**Films with (11-20) faces that contain arsenic: band gap, electron affinity and surface energy**

This table holds calculated band gap, electron affinity and surface energy for 19 films with (11-20) faces that contain arsenic. The method is PBE, and the program is Quantum ESPRESSO 7.5.

| crystal | crystal structure | film | band gap (eV) | electron affinity (eV) | surface energy (J/m²) |
|---|---|---|---|---|---|
| CdSiAs2(11-20) | R3m | 8.3 Å | 0.353 | 4.5 | 0.20 |
| Ga4CdAs4Se(11-20) | R3m | 4.1 Å | 1.657 | 3.7 | 0.37 |
| Al2In3Sb3As2(11-20) | R3m | 8.9 Å | 0.970 | 3.9 | 0.37 |
| AlGaSbAs(11-20) | P3m1 | 4.2 Å | 1.637 | 3.7 | 0.38 |
| InAs(11-20) | wurtzite | 6.6 Å | 1.077 | 4.1 | 0.42 |
| AlGaInAs3(11-20) | P3m1 | 4.2 Å | 1.706 | 3.6 | 0.43 |
| ZnSiAsP(11-20) | R3m | 7.8 Å | 0.150 | 4.8 | 0.44 |
| AlGa2As3(11-20) | P3m1 | 4.1 Å | 1.719 | 3.6 | 0.48 |
| Ga2In2AsP3(11-20) | R3m | 8.2 Å | 1.318 | 3.9 | 0.50 |
| Ga3SbAs2(11-20) | P3m1 | 6.3 Å | 0.299 | 4.6 | 0.51 |
| Ga2In3As3P2(11-20) | R3m | 6.3 Å | 0.600 | 4.5 | 0.52 |
| Al4GaAs5(11-20) | R3m | 4.1 Å | 1.848 | 3.7 | 0.54 |
| Al3Ga2As2P3(11-20) | R3m | 4.0 Å | 1.970 | 3.7 | 0.59 |
| Al2Ga3AsP4(11-20) | R3m | 3.9 Å | 1.979 | 3.7 | 0.59 |
| CaZn2As2(11-20) | P-3m1 | 8.4 Å | 0.894 | 3.3 | 0.60 |
| AlGa4As5(11-20) | R3m | 6.1 Å | 0.344 | 4.7 | 0.63 |
| AlIn2AsP2(11-20) | P3m1 | 6.2 Å | 0.677 | 4.6 | 0.65 |
| AlGa2As2P(11-20) | P3m1 | 6.0 Å | 0.413 | 4.8 | 0.69 |
| Al2AsP(11-20) | R3m | 7.9 Å | 1.278 | 4.3 | 0.77 |

Band gap ranges from 0.150 eV for ZnSiAsP(11-20) to 1.979 eV for Al2Ga3AsP4(11-20). A larger electron affinity tends to go with a smaller band gap. Against this tendency, the electron affinity of Ga4CdAs4Se(11-20) exceeds that of CaZn2As2(11-20) (3.7 eV against 3.3 eV), while its band gap is larger: 1.657 eV against 0.894 eV.